Using PET-OMAD-S in UPET 0.3.1, we obtained the density and maximum zone-centre phonon frequency without LO shift of 12 crystals of space group I4/mmm. The table shows them. The mean atomic mass is not a calculated result. It follows from the formula.

```
crystal    density (g/cm³)  max. phonon at Γ, no LO shift (cm⁻¹)  mean atomic mass (u)
ZrBe12                 2.8                                 802.6                  15.3
Sc2GaC2                4.5                                 687.3                  36.7
Ca2ZnAs2               3.6                                 336.6                  59.1
Sr2HfO4                6.6                                 606.4                  59.7
Rb2Mg5Sn3              3.6                                 260.9                  64.9
SrCd2Si2               5.6                                 421.9                  73.7
Zr4As4C                4.9                                 330.1                  75.2
Ba2PbO4                7.3                                 547.7                  78.0
Ga5Te3S2               6.0                                 244.5                  79.6
TaAl2Pt               11.3                                 309.6                 107.5
CdAg2                 10.3                                 137.6                 109.4
Zr2Au                 10.3                                 208.0                 126.5
```

Crystals with a higher mean atomic mass tend to have a lower maximum zone-centre phonon frequency without LO shift. An exception is Ba2PbO4. Its mean atomic mass of 78.0 u is higher than the 64.9 u of Rb2Mg5Sn3. Its maximum zone-centre phonon frequency without LO shift of 547.7 cm⁻¹ is higher than the 260.9 cm⁻¹ of Rb2Mg5Sn3. Compare Ca2ZnAs2 and Sr2HfO4. Their mean atomic masses, 59.1 u and 59.7 u, are almost equal. Their maximum zone-centre phonon frequencies without LO shift, 336.6 cm⁻¹ and 606.4 cm⁻¹, are clearly different.